The calculations covered 10 crystals that contain fluorine. They were done in SIESTA 5.4.2 with WC. The table records the minimum direct gap and mean nearest-neighbour distance for each.

\begin{tabular}{lrr}
\hline
crystal & minimum direct gap (eV) & mean nearest-neighbour distance (Å) \\
\hline
SbF3 (Fm-3m) & 3.407 & 2.436 \\
Na2LiF3 (P-3m1) & 6.658 & 2.207 \\
LuSF (R-3m) & 2.938 & 2.472 \\
SrCaF4 (P4/mmm) & 6.981 & 2.405 \\
RbKBi2F8 (P2/m) & 4.514 & 2.382 \\
CdF2 (fluorite) & 3.535 & 2.320 \\
PbF2 (fluorite) & 4.366 & 2.559 \\
LuF3 (P-3m1) & 7.095 & 2.209 \\
RbKCa2F6 (Fm-3m) & 6.509 & 2.386 \\
Na2YTe2F (Cmmm) & 1.182 & 2.713 \\
\hline
\end{tabular}

- Mean nearest-neighbour distance and minimum direct gap tended to move in opposite directions. A larger mean nearest-neighbour distance usually came with a smaller minimum direct gap.
- SrCaF4 went against this. Its mean nearest-neighbour distance was larger than that of CdF2 (2.405 Å against 2.320 Å). Yet its minimum direct gap was larger: 6.981 eV against 3.535 eV.
- The same happened with PbF2 and SbF3. PbF2 had a larger mean nearest-neighbour distance (2.559 Å for PbF2, 2.436 Å for SbF3). But its minimum direct gap was larger, at 4.366 eV compared with 3.407 eV.
- The largest mean nearest-neighbour distance belonged to Na2YTe2F. It came to 2.713 Å. The smallest belonged to Na2LiF3, at 2.207 Å.